For 16 point defects in crystals that contain antimony, the change in volume per atom and distance to the site's neighbours were calculated with MACE-MPA-0+D3(BJ) using MACE, and the results are given in the following table.

| crystal | crystal structure | defect | change in volume (%) | mean distance to neighbours (Å) |
|---|---|---|---|---|
| Sb3AsTe2Se3S | Cm | Ti-doped, cell of 30 atoms | -1.987 | 2.6802 |
| GaInSbAs | Pm | 12.5% S | -1.682 | 2.5362 |
| SbSeI | Pnma | 25% Te | -1.490 | 2.9636 |
| YPtSb | half-Heusler | Hf-doped, cell of 24 atoms | -1.095 | 2.6752 |
| SbSI | Pnma | 12.5% Te | -0.965 | 2.9508 |
| Sb2TeSeS | P2/m | Ge-doped, cell of 40 atoms | -0.954 | 2.8511 |
| AlSb | zinc blende | Ni-doped, cell of 54 atoms | -0.724 | 2.4688 |
| In4SbAs3 | Amm2 | 8.33% Si | -0.461 | 2.5609 |
| Sb2Te2Se | R-3m | S-doped, cell of 65 atoms | -0.172 | 2.9431 |
| Ga3InSb2As2 | P3m1 | Al-doped, +1.6% biaxial strain in the (0001) plane, cell of 32 atoms | -0.072 | 2.6027 |
| Ga3SbAsP | Imm2 | Al-doped, cell of 30 atoms | -0.018 | 2.4978 |
| Al4Sb2AsP | Pm | Sn-doped, cell of 32 atoms | 0.312 | 2.6333 |
| Al4GaSb5 | R3m | Hg-doped, cell of 40 atoms | 0.861 | 2.7640 |
| Bi5SbTe5Se4 | P3m1 | 8.33% I | 1.556 | 3.2104 |
| Sb2S3 | R-3m | Cl-doped, −0.5% biaxial strain in the (0001) plane, cell of 35 atoms | 1.713 | 3.0028 |
| B3SbAs2 | P3m1 | Sn-doped, cell of 24 atoms | 1.768 | 2.2251 |

Knowing the distance to the site's neighbours of a crystal in this table gave little indication of its change in volume per atom.